Data set: Young's modulus, refractive index, static permittivity and maximum zone-centre phonon frequency without LO shift of crystals that contain carbon

The table below gives calculated Young's modulus, refractive index, static permittivity and maximum zone-centre phonon frequency without LO shift for 13 crystals that contain carbon, obtained with PBE as implemented in VASP 6.6.1.

```
crystal     structure  Young's modulus (GPa)  long-wavelength refractive index  static relative permittivity  max. phonon at Γ, no LO shift (cm⁻¹)
SiSn3C4         P-43m                 242.83                              3.07                         13.49                                 670.6
Si5GeSnC5          R3                 298.93                              3.06                         12.83                                 771.7
Si5SnC6          P31m                 379.33                              2.76                         11.34                                 847.9
Si5PbC6          P31m                 362.62                              2.92                         12.59                                 865.0
Si4GeC5         I-4m2                 413.41                              2.69                         10.52                                 894.9
SiC2             P3m1                 466.86                              2.66                          9.19                                1103.8
SnCO4              Cc                  60.13                              1.86                          8.62                                1160.3
Si3CO8             C2                 101.51                              1.59                          4.83                                1161.9
SiCO4           F-43m                 185.74                              1.52                          5.20                                1284.8
Mg2Se3C2O3         C2                  20.34                              1.96                          7.92                                1655.3
SrC2             C2/c                  33.25                              1.88                          9.34                                1867.2
LiC              Immm                  69.74                              1.82                          6.42                                1881.9
BaCNClO        P2_1/m                  38.10                              1.72                          8.48                                2211.4
```

On the whole, Young's modulus and maximum zone-centre phonon frequency without LO shift move in opposite directions: where the Young's modulus is higher, the maximum zone-centre phonon frequency without LO shift tends to be lower. SiC2 and SiSn3C4 go against this tendency. The Young's modulus of SiC2 is higher (466.86 GPa compared with 242.83 GPa), but its maximum zone-centre phonon frequency without LO shift, at 1103.8 cm⁻¹, is higher than the 670.6 cm⁻¹ of SiSn3C4. Splitting the table, the 8 crystals that contain silicon average 306.40 GPa in Young's modulus, and the remainder 44.31 GPa. Across the set, Young's modulus ranges from 20.34 GPa for Mg2Se3C2O3 to 466.86 GPa for SiC2.